A table of defect formation energy, maximum shift of a host atom and density of states near the Fermi level for point defects in crystals that contain aluminium

The table below lists the defect formation energy, maximum shift of a host atom and density of states near the Fermi level of 6 point defects in crystals that contain aluminium, all calculated with LDA in the unnamed code.

\begin{tabular}{lrrrrr}
\hline
crystal & crystal structure & defect & defect formation energy (eV) & max. shift of a host atom (Å) & DOS within 0.4 eV of the Fermi level (states/eV per atom) \\
\hline
Al2Ga4PN5 & P3m1 & Al vacancy (next to 1 N), cell of 35 atoms & 0.2 & 0.69 & 0.06 \\
AlGaBiAs & R3m & Ga-on-As antisite, cell of 28 atoms & 1.1 & 0.11 & 0.21 \\
Al3GaIn2As6 & C2/m & Al vacancy (site 2 of 2), cell of 35 atoms & 1.4 & 0.66 & 0.30 \\
Ti5Al2C3 & R-3m & O interstitial, cell of 41 atoms & -4.4 & 0.12 & 0.34 \\
TiTaAl2 & C2/m & Ti vacancy (next to 8 Al, 2 Ta and 2 Ti), cell of 35 atoms & 2.3 & 0.04 & 0.64 \\
MgSc4Al2Cd & R-3m & Sc-on-Cd antisite, cell of 32 atoms & 1.1 & 0.09 & 0.85 \\
\hline
\end{tabular}

As a general pattern, the maximum shift of a host atom tends to be smaller where the density of states near the Fermi level is higher. Some crystals may not follow it. Exceptions do occur, such as the Al vacancy in Al3GaIn2As6 compared with the Ga-on-As antisite in AlGaBiAs. With 0.30 states/eV per atom against 0.21 states/eV per atom, the Al vacancy in Al3GaIn2As6 has the higher density of states near the Fermi level, but its maximum shift of a host atom (0.66 Å) is larger than that of the Ga-on-As antisite in AlGaBiAs (0.11 Å). Among these crystals, the Sc-on-Cd antisite in MgSc4Al2Cd has the highest density of states near the Fermi level (0.85 states/eV per atom). The lowest value, 0.06 states/eV per atom, is found for the Al vacancy in Al2Ga4PN5. If we average separately, the 3 crystals that contain gallium reach a mean density of states near the Fermi level of 0.19 states/eV per atom, and the rest reach 0.61 states/eV per atom. Keep in mind that the defects are neutral and that their energies are given for exchange of atoms with the pure elements.